**Lattice parameter a, maximum zone-centre phonon frequency without LO shift and minimum optical phonon frequency in crystals of space group Pm-3m that contain boron**

Listed are 10 crystals of space group Pm-3m that contain boron with their lattice parameter a, maximum zone-centre phonon frequency without LO shift and minimum optical phonon frequency, as calculated with PET-MAD-S 1.6 in UPET 0.3.1.

| crystal | a (Å) | max. phonon at Γ, no LO shift (cm⁻¹) | min. optical phonon at Γ (cm⁻¹) |
|---|---|---|---|
| YB6 | 4.07 | 1375.7 | 68.1 |
| CaB6 | 4.13 | 1168.0 | 172.0 |
| LaB6 | 4.17 | 1032.3 | 128.6 |
| BaB6 | 4.27 | 984.2 | 196.8 |
| Ti4BN3 | 4.30 | 674.4 | 236.0 |
| Hf4BC3 | 4.68 | 571.7 | 137.1 |
| ScZn3B | 4.17 | 507.1 | −172.0 |
| Sc3SnB | 4.64 | 497.6 | 125.8 |
| Sc3PbB | 4.67 | 479.2 | 110.2 |
| Sc3InB | 4.69 | 464.8 | 119.4 |

The lattice parameter a broadly runs against the maximum zone-centre phonon frequency without LO shift: crystals whose maximum zone-centre phonon frequency without LO shift is higher mostly have a smaller lattice parameter a. The tendency does not hold for Ti4BN3 and ScZn3B: the maximum zone-centre phonon frequency without LO shift of Ti4BN3 is higher (674.4 cm⁻¹ against 507.1 cm⁻¹), while its lattice parameter a is larger (4.30 Å against 4.17 Å). The 4 crystals that contain scandium have a mean lattice parameter a of 4.54 Å, the others one of 4.27 Å. The largest lattice parameter a, 4.69 Å, belongs to Sc3InB, the smallest, 4.07 Å, to YB6. The table reports imaginary phonon frequencies with a negative sign. A structure with such a frequency is not stable in the form considered.